## Minimum optical phonon frequency and minimum direct gap computed for crystals of space group R3m that contain oxygen

For 10 crystals of space group R3m that contain oxygen, the minimum optical phonon frequency and minimum direct gap were calculated at the PBE level using the unnamed code. The results are collected in the following table.

| crystal | min. optical phonon at Γ (cm⁻¹) | minimum direct gap (eV) |
|---|---|---|
| BaTiO3 | 152 | 3.056 |
| Sc2CO | 134 | 1.137 |
| MgAlInO4 | 117 | 2.689 |
| ZnAlInO4 | 92 | 1.769 |
| InGaZnO4 | 86 | 1.113 |
| ZnGaTlO4 | 71 | 0.355 |
| RbLuSO | 65 | 2.071 |
| KBrO3 | 63 | 3.992 |
| Mg4Se3O | -82 | 1.423 |
| BaCaTi2O6 | -117 | 2.511 |

At one end of the minimum optical phonon frequency range stands BaTiO3 with 152 cm⁻¹. At the other end stands BaCaTi2O6 with -117 cm⁻¹. The minimum optical phonon frequency and the minimum direct gap show no clear relation in this table. Negative entries in the phonon table are to be read as imaginary frequencies. An imaginary frequency indicates that the structure, as given, is not stable.